Crystals of four elements: effective electron mass, mean nearest-neighbour distance and effective hole mass

The table lists effective electron mass, mean nearest-neighbour distance and effective hole mass for 8 crystals of four elements, calculated with rev-vdW-DF2 in CP2K.

```
crystal	electron mass (mₑ)	mean nearest-neighbour distance (Å)	hole mass (mₑ)
Zn2Cd2Te3Se (R3m)	0.05	2.658	0.139
MgSc4ZnSe8 (F-43m)	0.24	2.583	0.345
Li2Ga2SeS3 (C2)	0.30	2.355	0.555
HfPtSe2S2 (P2/m)	0.42	2.501	0.525
Sc2Al2GaN5 (C2/m)	0.47	2.078	0.477
SrSiS2F2 (Pmn2_1)	0.55	2.020	2.730
LaZrNO2 (I2_12_12_1)	0.60	2.191	1.217
ZrPt2SnS8 (P2)	0.86	2.436	0.933
```

A larger effective hole mass tends to go with a smaller mean nearest-neighbour distance in this set. Compare ZrPt2SnS8 with Sc2Al2GaN5: effective hole mass 0.933 mₑ and 0.477 mₑ, mean nearest-neighbour distance 2.436 Å and 2.078 Å. Here the larger effective hole mass comes with the larger mean nearest-neighbour distance. Zn2Cd2Te3Se has the largest mean nearest-neighbour distance in the table, 2.658 Å, and SrSiS2F2 the smallest, 2.020 Å.